This table gives calculated values of the Young's modulus and transverse speed of sound for 14 crystals that contain hafnium. All calculations were carried out with SevenNet-l3i5 in SevenNet.

```
crystal     structure  Young's modulus (GPa)  transverse speed of sound (km/s)
Hf2SiSnO8         P-1                  265.5                              3.67
Y4ZrHf3O14       R-3m                  230.0                              3.64
Hf2Ti2VN5        Imm2                  289.1                              3.46
Hf2TiNbO8        Cmm2                  217.6                              3.40
HfNbO4         P2_1/c                  197.2                              3.15
HfMo2N3         P-3m1                  266.0                              3.05
Hf2SiGe3N8         Cm                  187.7                              3.03
HfTiMn2O6          R3                  138.2                              2.91
Hf5Al2C3         R-3m                  187.9                              2.69
HfCo2SiGe        Cmcm                  128.6                              2.22
Hf3Al2W3C4       P3m1                  120.4                              1.93
HfVNi2         P4/mmm                   73.6                              1.59
Hf4ZnPt          C2/m                   81.3                              1.46
HfGa6W           C2/m                   57.6                              1.42
```

Of the crystals in the table, Hf2SiSnO8 has the highest transverse speed of sound (3.67 km/s) and HfGa6W the lowest transverse speed of sound (1.42 km/s). There is a general tendency for the Young's modulus to rise with the transverse speed of sound: a higher transverse speed of sound mostly goes with a higher Young's modulus. Hf2SiSnO8 and Hf2Ti2VN5 go against this tendency. The transverse speed of sound is higher for Hf2SiSnO8 (3.67 km/s) than for Hf2Ti2VN5 (3.46 km/s), whereas the Young's modulus of Hf2SiSnO8, 265.5 GPa, is lower than that of Hf2Ti2VN5, 289.1 GPa.